### Calculated outward shift of the neighbours, maximum shift of a host atom and defect formation energy of point defects in crystals that contain arsenic

Listed: outward shift of the neighbours, maximum shift of a host atom and defect formation energy of 11 point defects in crystals that contain arsenic, computed with PBEsol in VASP.

```
crystal      crystal structure                                                                       defect  mean outward shift of neighbours (Å)  max. shift of a host atom (Å)  defect formation energy (eV)
Sb4AsTe4Br                   –                            Te vacancy (site 2 of 4), sheet, cell of 19 atoms                                 −0.19                           0.79                           1.4
Mg3Pb2As2O2             I4/mmm                                   Mg vacancy (4-fold site), cell of 35 atoms                                  0.12                           0.59                           5.3
Mg4PbAs2P2              P4/mmm                            Pb-on-As antisite (8-fold site), cell of 36 atoms                                  0.10                           0.58                           2.0
AlGaAsN                    R3m                                           As-on-N antisite, cell of 28 atoms                                  0.46                           0.46                           0.0
Na6AsPSe8                  P-4                                   Na vacancy (site 3 of 4), cell of 31 atoms                                 −0.01                           0.46                           2.5
Ga3AsP2                     Cm                                    P vacancy (site 3 of 4), cell of 23 atoms                                 −0.12                           0.45                           3.2
AlIn3Sb3As                 R3m                            As-on-In antisite (site 1 of 3), cell of 32 atoms                                 −0.09                           0.30                           0.1
AlInAsP                     Cm                   In-on-Al antisite (next to 1 As and 3 P), cell of 36 atoms                                  0.14                           0.14                           0.6
Ga2InSbAs2                P3m1                  Ga-on-As antisite (next to 3 Ga and 1 In), cell of 24 atoms                                 −0.06                           0.08                           1.4
Al4AsP3                  I-42m  P-on-As antisite, −0.5% biaxial strain in the (001) plane, cell of 40 atoms                                 −0.06                           0.06                          −0.3
Nb4AsP3                   Pmm2                                    P vacancy (site 3 of 3), cell of 31 atoms                                  0.01                           0.06                           4.5
```

At 0.46 Å, the outward shift of the neighbours of the As-on-N antisite in AlGaAsN is the largest in the table. The smallest is that of the Te vacancy in Sb4AsTe4Br, at −0.19 Å. No consistent trend links the maximum shift of a host atom to the outward shift of the neighbours across these crystals. The 3 crystals that contain antimony have a mean outward shift of the neighbours of −0.11 Å, the others a mean of 0.08 Å.

All defects are taken as neutral, with energies referred to exchange of atoms with the pure elements.